Maximum gap near the Fermi level and maximum atomic spin moment, computed for point defects in crystals that contain oxygen

Below you'll find the maximum gap near the Fermi level and maximum atomic spin moment of 15 point defects in crystals that contain oxygen. Everything was calculated in VASP at the TM level. The geometries come from an earlier relaxation with r2SCAN.

```json
[
  {"crystal": "CaCl2O4", "crystal structure": "–", "defect": "Ca vacancy, sheet, cell of 27 atoms", "max. gap near the Fermi level (eV)": 2.065, "max. spin moment of an atom (μB)": 0.079},
  {"crystal": "GeO2", "crystal structure": "P4_12_12", "defect": "Fe-doped, cell of 24 atoms", "max. gap near the Fermi level (eV)": 1.071, "max. spin moment of an atom (μB)": 3.074},
  {"crystal": "Ti4Bi2O11", "crystal structure": "C2/m", "defect": "Ge-doped, cell of 51 atoms", "max. gap near the Fermi level (eV)": 0.944, "max. spin moment of an atom (μB)": 0.333},
  {"crystal": "SnO2", "crystal structure": "P4_2/mnm", "defect": "Cr-doped, cell of 24 atoms", "max. gap near the Fermi level (eV)": 0.781, "max. spin moment of an atom (μB)": 1.943},
  {"crystal": "Y2O3", "crystal structure": "P-3m1", "defect": "Ba-doped, cell of 45 atoms", "max. gap near the Fermi level (eV)": 4.060, "max. spin moment of an atom (μB)": 0.112},
  {"crystal": "PbTiO3", "crystal structure": "P4mm", "defect": "Re-doped, cell of 40 atoms", "max. gap near the Fermi level (eV)": 0.693, "max. spin moment of an atom (μB)": 2.055},
  {"crystal": "LaAlO3", "crystal structure": "R-3c", "defect": "Hg-doped, cell of 70 atoms", "max. gap near the Fermi level (eV)": 3.264, "max. spin moment of an atom (μB)": 0.220},
  {"crystal": "BaO2", "crystal structure": "I4/mmm", "defect": "Si-doped, cell of 24 atoms", "max. gap near the Fermi level (eV)": 1.094, "max. spin moment of an atom (μB)": 0.391},
  {"crystal": "TiNiO3", "crystal structure": "R-3", "defect": "25% Cu", "max. gap near the Fermi level (eV)": 1.119, "max. spin moment of an atom (μB)": 1.610},
  {"crystal": "LiNbO3", "crystal structure": "R3c", "defect": "7.14% Te", "max. gap near the Fermi level (eV)": 2.219, "max. spin moment of an atom (μB)": 0.189},
  {"crystal": "SrTiO3", "crystal structure": "I4/mcm", "defect": "Ir-doped, cell of 40 atoms", "max. gap near the Fermi level (eV)": 0.993, "max. spin moment of an atom (μB)": 0.588},
  {"crystal": "CaO", "crystal structure": "rock salt", "defect": "3.7% Ge", "max. gap near the Fermi level (eV)": 1.387, "max. spin moment of an atom (μB)": 0.707},
  {"crystal": "AlAgSiO4", "crystal structure": "I-4", "defect": "Ga-doped, cell of 35 atoms", "max. gap near the Fermi level (eV)": 2.108, "max. spin moment of an atom (μB)": 0.115},
  {"crystal": "SrSiO3", "crystal structure": "C2/c", "defect": "Sb-doped, cell of 30 atoms", "max. gap near the Fermi level (eV)": 1.681, "max. spin moment of an atom (μB)": 0.252},
  {"crystal": "Mg2GeO4", "crystal structure": "spinel", "defect": "Ag-doped, cell of 56 atoms", "max. gap near the Fermi level (eV)": 1.864, "max. spin moment of an atom (μB)": 0.415}
]
```

Crystals with a larger maximum atomic spin moment mostly have a smaller maximum gap near the Fermi level. It doesn't hold for TiNiO3 with 25% Cu compared with Ge-doped Ti4Bi2O11. Its maximum atomic spin moment is larger (1.610 μB against 0.333 μB), yet its maximum gap near the Fermi level, at 1.119 eV, is larger than that of Ge-doped Ti4Bi2O11, at 0.944 eV.

Likewise, for Hg-doped LaAlO3 and the Ca vacancy in CaCl2O4 the maximum atomic spin moment is larger for Hg-doped LaAlO3 (0.220 μB vs. 0.079 μB), while the maximum gap near the Fermi level of Hg-doped LaAlO3 is larger, 3.264 eV against 2.065 eV. Averaged over the 4 crystals that contain titanium, maximum gap near the Fermi level comes to 0.937 eV. For all the others it's 1.963 eV. Ba-doped Y2O3 has the largest maximum gap near the Fermi level here, 4.060 eV. At the other end is Re-doped PbTiO3, with 0.693 eV.